### The surface energy and mean nearest-neighbour distance of films that contain vanadium from calculation

Calculated values of surface energy and mean nearest-neighbour distance for 8 films that contain vanadium are collected in the table. All calculations used PET-MAD-S 1.6+D3(BJ) and were run in UPET 0.3.1.

| crystal | crystal structure | film | surface energy (J/m²) | mean nearest-neighbour distance (Å) |
|---|---|---|---|---|
| ScVSi2(100) | Pmn2_1 | 7.2 Å | 2.13 | 2.463 |
| VBS4(100) | I-4 | 5.1 Å | 0.10 | 1.983 |
| NbVBi2O8(100) | I-4m2 | 11.1 Å | 0.53 | 1.861 |
| VAlC2(11-20) | R3m | 6.5 Å | 2.26 | 1.852 |
| LaVO4(110) | I4_1/amd | 5.3 Å | 0.88 | 1.815 |
| BiVO4(001) | I4_1/a | 5.8 Å | 0.57 | 1.809 |
| LuYV2O8(100) | I-4m2 | 3.6 Å | 0.88 | 1.799 |
| NbVO5(100) | Pmn2_1 | 3.7 Å | 0.67 | 1.736 |

ScVSi2(100) has the largest mean nearest-neighbour distance in the table, at 2.463 Å, and NbVO5(100) the smallest, at 1.736 Å. No consistent trend links the surface energy to the mean nearest-neighbour distance here. Although the mean nearest-neighbour distance is almost equal for the two crystals (1.861 Å for NbVBi2O8(100), 1.852 Å for VAlC2(11-20)), they differ clearly in surface energy (0.53 J/m² against 2.26 J/m²).